**Table of density of states near the Fermi level and volume per atom for crystals that contain nitrogen**

I ran PBEsol calculations in VASP for 9 crystals that contain nitrogen, and the table collects their density of states near the Fermi level and volume per atom.

```
crystal    structure  DOS within 0.2 eV of the Fermi level (states/eV per atom)  volume per atom (Å³)
SnPbNCl          R3m                                                       0.21                20.947
Ni2BrN         P-4m2                                                       0.71                14.537
Ga3SbN4        P-43m                                                       0.28                13.040
Hf2TaN3        P-6m2                                                       0.57                11.262
Zr2HfAlN4      I-4m2                                                       0.20                11.036
HfTa2NbN4       P2/m                                                       0.38                10.688
ZrCrN2         P-3m1                                                       0.37                10.403
HfTiMo2N4       Pmm2                                                       0.28                 9.989
ScTi2N3         Immm                                                       0.34                 9.839
```

Between density of states near the Fermi level and volume per atom there is no clear pattern in this table. Of all entries, Ni2BrN has the highest density of states near the Fermi level, at 0.71 states/eV per atom, and Zr2HfAlN4 has the lowest, at 0.20 states/eV per atom.